**Results for crystals that contain tantalum: volume per atom and formation energy**

For 17 crystals that contain tantalum, I calculated the volume per atom and formation energy with SevenNet-0 in SevenNet, and the results are in the table below.

```json
[
  {"crystal": "TaCo6W (P4/mmm)", "volume per atom (Å³)": 11.9, "formation energy (eV/atom)": -0.1361},
  {"crystal": "Ta2Be (I4/mcm)", "volume per atom (Å³)": 15.1, "formation energy (eV/atom)": -0.1883},
  {"crystal": "ZrHf2Ta3Sb2 (Pm)", "volume per atom (Å³)": 20.0, "formation energy (eV/atom)": -0.1897},
  {"crystal": "Ta2V2Si4AsP3 (I4mm)", "volume per atom (Å³)": 14.6, "formation energy (eV/atom)": -0.5189},
  {"crystal": "TiTaSiC (R3m)", "volume per atom (Å³)": 13.4, "formation energy (eV/atom)": -0.7666},
  {"crystal": "Ta3Nb3As2P4 (Imm2)", "volume per atom (Å³)": 16.8, "formation energy (eV/atom)": -0.7907},
  {"crystal": "K2TaNbS6 (P4/mmm)", "volume per atom (Å³)": 22.8, "formation energy (eV/atom)": -0.9423},
  {"crystal": "Ta2NbN3 (P-6)", "volume per atom (Å³)": 11.6, "formation energy (eV/atom)": -0.9524},
  {"crystal": "Li2Ta2PbO7 (I4/mmm)", "volume per atom (Å³)": 12.3, "formation energy (eV/atom)": -2.4803},
  {"crystal": "Ta3SbO8F4 (Fmmm)", "volume per atom (Å³)": 15.2, "formation energy (eV/atom)": -2.5481},
  {"crystal": "TaNbB2O8 (I-4m2)", "volume per atom (Å³)": 9.2, "formation energy (eV/atom)": -2.6179},
  {"crystal": "TiTaNb2O8 (Pm)", "volume per atom (Å³)": 11.9, "formation energy (eV/atom)": -2.6660},
  {"crystal": "Ta2O5 (I4/mmm)", "volume per atom (Å³)": 19.3, "formation energy (eV/atom)": -2.7831},
  {"crystal": "MgTa2O6 (P-42_1m)", "volume per atom (Å³)": 11.9, "formation energy (eV/atom)": -2.8776},
  {"crystal": "Ca3Ta2O8 (R-3m)", "volume per atom (Å³)": 15.1, "formation energy (eV/atom)": -2.9729},
  {"crystal": "Ba2LaTaO6 (C2/m)", "volume per atom (Å³)": 16.6, "formation energy (eV/atom)": -3.1430},
  {"crystal": "YScTa2O8 (P2)", "volume per atom (Å³)": 12.6, "formation energy (eV/atom)": -3.2601}
]
```

Looking at volume per atom, K2TaNbS6 comes out highest at 22.8 Å³ and TaNbB2O8 lowest at 9.2 Å³. I can't see any clear relation between the formation energy and the volume per atom in this table.